### Crystals that contain palladium: net spin moment per atom, degree of spin polarisation near the Fermi level and density of states near the Fermi level

Calculations with PBE+rVV10L in VASP 6.6.1 provide the net spin moment per atom, degree of spin polarisation near the Fermi level and density of states near the Fermi level of the 6 crystals that contain palladium shown in the table below. Relaxation of the crystal structures was carried out in advance with PBEsol.

| crystal | structure | net moment per atom (μB) | degree of spin polarisation (%) | DOS within 0.2 eV of the Fermi level (states/eV per atom) |
|---|---|---|---|---|
| VPd3 | I4/mmm | 0.112 | 27 | 0.8 |
| In2Co3Pd3Sb2 | Pmm2 | 0.245 | 30 | 0.7 |
| In2Co3Pd3Sn2 | Pmm2 | 0.249 | 32 | 0.9 |
| In2Co3Pd3Bi2 | Pmm2 | 0.256 | 25 | 0.7 |
| Co2Ni2PdPt | P3m1 | 0.911 | 72 | 1.2 |
| CoPd | WC type | 1.124 | 74 | 1.0 |

In general, the density of states near the Fermi level increases with the degree of spin polarisation near the Fermi level, although the correspondence is not strict. In2Co3Pd3Sb2 departs from this tendency. Its degree of spin polarisation near the Fermi level is higher than that of VPd3 (30 % against 27 %), yet its density of states near the Fermi level is lower (0.7 states/eV per atom against 0.8 states/eV per atom). The 3 crystals that contain indium have a mean degree of spin polarisation near the Fermi level of 29 %, compared with 58 % for the remainder.